## Mean nearest-neighbour distance, minimum direct gap and electron affinity: results for films with (100) faces

This table holds mean nearest-neighbour distance, minimum direct gap and electron affinity for 6 films with (100) faces. The calculations used r2SCAN as implemented in the unnamed code.

| crystal | crystal structure | film | mean nearest-neighbour distance (Å) | minimum direct gap (eV) | electron affinity (eV) |
|---|---|---|---|---|---|
| SnSiO4(100) | P-42_1m | 11.3 Å | 1.761 | 2.8 | 4.94 |
| ZnO(100) | – | 11 Å, Zn at the surface | 1.899 | 1.4 | 4.35 |
| CdHgS2(100) | Pna2_1 | 3.6 Å | 2.459 | 1.7 | 4.02 |
| Al3In2P5(100) | Imm2 | 8.0 Å | 2.375 | 1.9 | 3.96 |
| Sr2TaGaO6(100) | I4/m | 11.1 Å | 2.031 | 3.8 | 2.33 |
| BaZrO3(100) | I4/mcm | 9.0 Å | 2.152 | 4.2 | 2.03 |

Crystals with a larger minimum direct gap mostly have a smaller electron affinity. Not all crystals follow this. SnSiO4(100) has a larger minimum direct gap than CdHgS2(100), 2.8 eV against 1.7 eV. Its electron affinity, 4.94 eV, is still larger than the 4.02 eV of CdHgS2(100). Of all crystals here, BaZrO3(100) has the largest minimum direct gap (4.2 eV) and ZnO(100) the smallest minimum direct gap (1.4 eV).